The density of states near the Fermi level and work function of films that contain lithium

The table summarizes PBEsol results from Quantum ESPRESSO 7.5 for the density of states near the Fermi level and work function of 8 films that contain lithium. The geometries were taken from an earlier relaxation carried out with PBE.

| crystal | crystal structure | film | DOS within 0.2 eV of the Fermi level (states/eV per atom) | work function (eV) |
|---|---|---|---|---|
| LiNiO2(001) | I4_1/amd | 8.3 Å | 0.496 | 5.0 |
| LiAg2Au3(11-20) | – | 9 Å, Li at the surface | 0.327 | 3.9 |
| LiAg(110) | – | 11 Å, Li at the surface | 0.309 | 3.6 |
| LiMnNi(110) | – | 8 Å, Li at the surface | 0.709 | 3.6 |
| Li3Mg2(110) | – | 9 Å, Li at the surface | 0.552 | 3.3 |
| Li3Y2Ag5(110) | – | 11 Å, Y at the surface | 0.688 | 3.0 |
| Li2Zn(11-20) | R3m | 10.0 Å | 0.389 | 2.8 |
| LiTiO2(100) | I4_1/amd | 10.2 Å | 0.375 | 2.2 |

Among these crystals, LiMnNi(110) has the highest density of states near the Fermi level at 0.709 states/eV per atom, while LiAg(110) has the lowest at 0.309 states/eV per atom. Within this table, the density of states near the Fermi level and the work function show no clear relation to each other.